# Calculated density, maximum atomic spin moment and mean nearest-neighbour distance of crystals that contain oxygen

The table lists the density, maximum atomic spin moment and mean nearest-neighbour distance of 10 crystals that contain oxygen, as calculated at the r2SCAN level with VASP. The column for the mean atomic mass is given by the formula and does not depend on the calculations.

```json
[
  {"crystal": "Be3CoO4", "structure": "I-42m", "density (g/cm³)": 3.91, "max. spin moment of an atom (μB)": 2.572, "mean nearest-neighbour distance (Å)": 1.70, "mean atomic mass (u)": 18.7},
  {"crystal": "RuSi3O8", "structure": "Immm", "density (g/cm³)": 5.08, "max. spin moment of an atom (μB)": 1.470, "mean nearest-neighbour distance (Å)": 1.79, "mean atomic mass (u)": 26.1},
  {"crystal": "HfVO4", "structure": "Pmc2_1", "density (g/cm³)": 4.55, "max. spin moment of an atom (μB)": 1.044, "mean nearest-neighbour distance (Å)": 1.85, "mean atomic mass (u)": 48.9},
  {"crystal": "AlCoNO", "structure": "Pmc2_1", "density (g/cm³)": 4.40, "max. spin moment of an atom (μB)": 2.587, "mean nearest-neighbour distance (Å)": 1.86, "mean atomic mass (u)": 29.0},
  {"crystal": "HfTiNbMoO8", "structure": "P2", "density (g/cm³)": 5.81, "max. spin moment of an atom (μB)": 2.318, "mean nearest-neighbour distance (Å)": 1.97, "mean atomic mass (u)": 45.3},
  {"crystal": "MgTi2O4", "structure": "spinel", "density (g/cm³)": 4.03, "max. spin moment of an atom (μB)": 0.811, "mean nearest-neighbour distance (Å)": 1.98, "mean atomic mass (u)": 26.3},
  {"crystal": "Zr2VWO8", "structure": "Cmmm", "density (g/cm³)": 6.24, "max. spin moment of an atom (μB)": 2.324, "mean nearest-neighbour distance (Å)": 1.98, "mean atomic mass (u)": 45.4},
  {"crystal": "BaZrFe2O6", "structure": "P4/mmm", "density (g/cm³)": 6.37, "max. spin moment of an atom (μB)": 3.533, "mean nearest-neighbour distance (Å)": 2.05, "mean atomic mass (u)": 43.6},
  {"crystal": "Sr3Ti2RuO9", "structure": "P4/mmm", "density (g/cm³)": 5.54, "max. spin moment of an atom (μB)": 1.421, "mean nearest-neighbour distance (Å)": 2.11, "mean atomic mass (u)": 40.2},
  {"crystal": "Pr2SeO2", "structure": "P-3m1", "density (g/cm³)": 6.70, "max. spin moment of an atom (μB)": 1.852, "mean nearest-neighbour distance (Å)": 2.52, "mean atomic mass (u)": 78.6}
]
```

The largest maximum atomic spin moment in the table is found for BaZrFe2O6 (3.533 μB), and the smallest for MgTi2O4 (0.811 μB). No clear relation between the density and the maximum atomic spin moment is apparent in this table.